Calculated density of states near the Fermi level and density for crystals of space group Fm-3m

For 17 crystals of space group Fm-3m we calculated density of states near the Fermi level and density with PBEsol, using the unnamed plane-wave code, and collected the results in the table. The mean atomic mass needs no calculation, since the formula already fixes it.

| crystal | mean atomic mass (u) | DOS within 0.2 eV of the Fermi level (states/eV per atom) | density (g/cm³) |
|---|---|---|---|
| AlAg7 | 98 | 0.23 | 9.86 |
| LaH3 | 35 | 0.04 | 5.66 |
| AlCu7 | 59 | 0.27 | 8.40 |
| Ca3In | 59 | 0.69 | 3.13 |
| Ca6SnBiN2 | 60 | 0.46 | 4.37 |
| TiRh7 | 96 | 0.85 | 11.73 |
| KBaHf2O6 | 63 | 0.64 | 7.31 |
| YH3 | 23 | 0.09 | 4.60 |
| Ba2AlOsS6 | 68 | 0.74 | 5.43 |
| La2TiMnO6 | 48 | 0.29 | 7.00 |
| Sr2CrMoO6 | 42 | 0.18 | 5.97 |
| ZrCoF6 | 33 | 0.93 | 3.40 |
| AlRh7 | 93 | 0.95 | 11.52 |
| ZrRuPb2O6 | 70 | 0.30 | 8.94 |
| Ba2NaRuO6 | 49 | 0.49 | 5.99 |
| Cu3Au | 97 | 0.29 | 12.48 |
| K2AgPdF6 | 41 | 0.36 | 4.28 |

The mean atomic mass and the density tend to rise together: a higher mean atomic mass usually comes with a higher density. The tendency does not hold for Ca3In and LaH3. The mean atomic mass of Ca3In is higher, at 59 u against 35 u, but its density is lower: 3.13 g/cm³ against 5.66 g/cm³. For Ca3In the volume per atom is 31.15 Å³, and for LaH3 it is 10.40 Å³. This is why Ca3In ends up less dense, even with the heavier atoms. Likewise, Ca6SnBiN2 has a higher mean atomic mass than La2TiMnO6 (60 u and 48 u), but the density of Ca6SnBiN2 is lower, at 4.37 g/cm³ for Ca6SnBiN2 against 7.00 g/cm³ for La2TiMnO6. Density is mean atomic mass over volume per atom, so the larger volume per atom of Ca6SnBiN2 (22.67 Å³ against 11.30 Å³ for La2TiMnO6) makes it less dense than La2TiMnO6 despite its heavier atoms.